For 6 films that contain platinum, the electron affinity, surface energy and minimum direct gap were calculated with PBEsol using SIESTA. The results are collected in the following table.

| crystal | crystal structure | film | electron affinity (eV) | surface energy (J/m²) | minimum direct gap (eV) |
|---|---|---|---|---|---|
| PtGeO3(010) | Cc | 17.6 Å | 5.3 | 1.46 | 0.385 |
| HfPt2TeSe5(010) | Cm | 3.8 Å | 4.8 | 0.64 | 0.491 |
| PtI2(001) | P2_1/c | 6.8 Å | 5.0 | 0.49 | 0.388 |
| Cs2PtC2(11-20) | P-3m1 | 11.2 Å | 0.6 | 0.32 | 1.168 |
| Cs2PtH6(110) | Fm-3m | 6.3 Å | 0.8 | 0.18 | 4.283 |
| Cs2PtBr6(110) | Fm-3m | 15.0 Å | 4.9 | 0.16 | 1.172 |

In general, the surface energy is lower where the minimum direct gap is larger, with some exceptions. One departure from the trend concerns HfPt2TeSe5(010) and PtI2(001). With a minimum direct gap of 0.491 eV, HfPt2TeSe5(010) lies above PtI2(001) at 0.388 eV, but its surface energy, 0.64 J/m², is higher than that of PtI2(001), 0.49 J/m². The surface energy ranges from 0.16 J/m² for Cs2PtBr6(110) to 1.46 J/m² for PtGeO3(010). Dividing the table into the 3 crystals that contain caesium and the remainder gives mean surface energies of 0.22 J/m² and 0.86 J/m², respectively.